The table below lists the minimum direct gap, electron affinity and ionisation energy of 8 single layers, calculated with MS2 in GPAW. Before the calculations, each structure was relaxed using PBE.

| crystal | minimum direct gap (eV) | electron affinity (eV) | ionisation energy (eV) |
|---|---|---|---|
| Y2Se3 | 2.9 | 4.56 | 7.0 |
| WMoS4 | 1.7 | 4.28 | 6.0 |
| Bi2Se3 | 1.4 | 5.13 | 6.1 |
| As2Se3 | 1.3 | 4.72 | 5.5 |
| HfSnS4 | 1.4 | 6.22 | 6.9 |
| YBiI6 | 3.2 | 3.59 | 6.8 |
| Sb2Se3 | 0.9 | 4.95 | 5.6 |
| PbO | 2.7 | 2.05 | 4.7 |

The electron affinity and the minimum direct gap tend to run in opposite directions: where the electron affinity is larger, the minimum direct gap is usually smaller. The trend does not hold for every pair. HfSnS4 has the larger electron affinity (6.22 eV against 4.95 eV), yet its minimum direct gap is larger than that of Sb2Se3 (1.4 eV against 0.9 eV). At one end of the minimum direct gap range stands YBiI6 with 3.2 eV. At the other end stands Sb2Se3 with 0.9 eV.